The following table collects effective electron mass and minimum direct gap for 8 crystals that contain indium. These are calculated values, obtained with PBEsol using GPAW. The column with the mean atomic mass is not calculated. Its values follow from the formula of each crystal.

```
crystal     structure  electron mass (mₑ)  mean atomic mass (u)  minimum direct gap (eV)
Cs2LiInCl4       P4mm                 0.6                    66                    3.224
AlIn2Cu3O6      P-3m1                 0.6                    45                    0.982
Al7InN8          P3m1                 0.5                    26                    1.421
InF3             Pnma                 0.4                    43                    3.075
ScInCu2S4      P222_1                 0.3                    52                    0.907
In6MoO12          R-3                 0.3                    51                    2.183
Sc2AlIn3N6       C2/m                 0.2                    45                    2.081
AlGa3In2P6         Cm                 0.2                    54                    1.179
```

For these crystals the effective electron mass does not follow the minimum direct gap in any clear way.